Table of mean nearest-neighbour distance and formation energy for crystals of space group Ama2

GPAW calculations with PBEsol gave the mean nearest-neighbour distance and formation energy of the 9 crystals of space group Ama2 in the table. The mean atomic mass follows directly from each formula and is not an output of the calculations.

| crystal | mean atomic mass (u) | mean nearest-neighbour distance (Å) | formation energy (eV/atom) |
|---|---|---|---|
| GaInHgTe4 | 127.9 | 2.6987 | -0.24 |
| TaW | 182.4 | 2.6378 | 0.09 |
| Cu2AuSn | 110.7 | 2.6286 | -0.04 |
| ZnCu2GeTe4 | 96.9 | 2.5530 | -0.15 |
| Mn2FeGe | 59.6 | 2.4756 | -0.11 |
| LaMoP3 | 65.6 | 2.4441 | -0.41 |
| ZnGa2Se4 | 74.4 | 2.4144 | -0.60 |
| ZnSiAs2 | 60.8 | 2.3640 | -0.11 |
| NbVN2 | 43.0 | 2.1015 | -1.26 |

- No crystal in the table exceeds GaInHgTe4 in mean nearest-neighbour distance (2.6987 Å), and none falls below NbVN2 (2.1015 Å).
- Sorting by mean nearest-neighbour distance roughly sorts by mean atomic mass as well, with higher mean atomic masses mostly among crystals of larger mean nearest-neighbour distance.
- The tendency fails for Mn2FeGe compared with ZnGa2Se4. Its mean nearest-neighbour distance is larger (2.4756 Å against 2.4144 Å), but its mean atomic mass is lower (59.6 u against 74.4 u).
- Although TaW and Cu2AuSn almost match in mean nearest-neighbour distance, at 2.6378 Å and 2.6286 Å, their mean atomic masses differ clearly, at 182.4 u and 110.7 u.